# Computed surface energy and mean nearest-neighbour distance for films with (100) faces

The following table holds calculated surface energy and mean nearest-neighbour distance for 9 films with (100) faces. MACE was used with MACE-MPA-0 for all of them.

```json
[
  {"crystal": "Ni5Pd(100)", "crystal structure": "C2/m", "film": "15.1 Å", "surface energy (J/m²)": 2.50, "mean nearest-neighbour distance (Å)": 2.46},
  {"crystal": "Al2BN3(100)", "crystal structure": "Cmc2_1", "film": "13.4 Å", "surface energy (J/m²)": 2.37, "mean nearest-neighbour distance (Å)": 1.69},
  {"crystal": "Hf4N3(100)", "crystal structure": "I4/mmm", "film": "6.7 Å", "surface energy (J/m²)": 1.65, "mean nearest-neighbour distance (Å)": 2.21},
  {"crystal": "AlCu(100)", "crystal structure": "C2/m", "film": "15.9 Å", "surface energy (J/m²)": 1.42, "mean nearest-neighbour distance (Å)": 2.47},
  {"crystal": "MgTa2O6(100)", "crystal structure": "P4_2/mnm", "film": "4.8 Å", "surface energy (J/m²)": 0.96, "mean nearest-neighbour distance (Å)": 1.90},
  {"crystal": "Ta2ZnO6(100)", "crystal structure": "P4_2/mnm", "film": "7.1 Å", "surface energy (J/m²)": 0.84, "mean nearest-neighbour distance (Å)": 1.93},
  {"crystal": "BaIrGe(100)", "crystal structure": "P4/nmm", "film": "10.5 Å", "surface energy (J/m²)": 0.61, "mean nearest-neighbour distance (Å)": 2.71},
  {"crystal": "AlGaInAs3(100)", "crystal structure": "Imm2", "film": "8.3 Å", "surface energy (J/m²)": 0.52, "mean nearest-neighbour distance (Å)": 2.50},
  {"crystal": "KIn4(100)", "crystal structure": "I4/mmm", "film": "7.4 Å", "surface energy (J/m²)": 0.38, "mean nearest-neighbour distance (Å)": 3.17}
]
```

The surface energy and the mean nearest-neighbour distance tend to move in opposite directions. There may be exceptions. An exception is Ni5Pd(100). Its surface energy of 2.50 J/m² is higher than the 0.96 J/m² of MgTa2O6(100). Its mean nearest-neighbour distance of 2.46 Å is larger than the 1.90 Å of MgTa2O6(100). The surface energy ranges from 0.38 J/m² for KIn4(100) to 2.50 J/m² for Ni5Pd(100).